## The outward shift of the neighbours and maximum shift of a host atom of point defects in crystals that contain silicon

What follows is a table of 12 point defects in crystals that contain silicon with their outward shift of the neighbours and maximum shift of a host atom, each value calculated with MACE-MPA-0 in MACE.

\begin{tabular}{lrrrr}
\hline
crystal & crystal structure & defect & mean outward shift of neighbours (Å) & max. shift of a host atom (Å) \\
\hline
SiGe15 & Pm & Si-on-Ge antisite (site 8 of 15), cell of 32 atoms & -0.1 & 0.06 \\
SiGe3 & P3m1 & Ge-on-Si antisite, cell of 36 atoms & 0.0 & 0.06 \\
TaWSi4 & Cmmm & Ta-on-Si antisite (next to 5 Si, 2 Ta and 3 W), cell of 36 atoms & 0.0 & 0.06 \\
GeSiC2 & P3m1 & Si-on-Ge antisite (site 1 of 2), −1\% biaxial strain in the (0001) plane, cell of 32 atoms & -0.1 & 0.07 \\
Co2NiSi6 & P-3m1 & Si-on-Ni antisite, cell of 36 atoms & 0.1 & 0.09 \\
TiSi & Pnma & Si vacancy, cell of 31 atoms & 0.0 & 0.16 \\
Si3Ge3N8 & R-3m & Si vacancy, cell of 27 atoms & 0.1 & 0.18 \\
Si4SnC5 & R3m & Sn-on-Si antisite (site 4 of 4), cell of 40 atoms & 0.2 & 0.18 \\
OsSi & R3 & Si-on-Os antisite (13-fold site), +1\% biaxial strain in the (111) plane, cell of 32 atoms & 0.0 & 0.20 \\
Si3N4 & P6\_3/m & N-on-Si antisite, cell of 28 atoms & 0.0 & 0.23 \\
SiSn3O8 & Immm & O vacancy (next to 1 Si and 2 Sn), cell of 35 atoms & 0.0 & 0.24 \\
Si3Ge5 & P3m1 & Ge vacancy (site 1 of 5), cell of 31 atoms & -0.6 & 2.10 \\
\hline
\end{tabular}

Sorting the table by outward shift of the neighbours does not bring the maximum shift of a host atom into any recognisable order.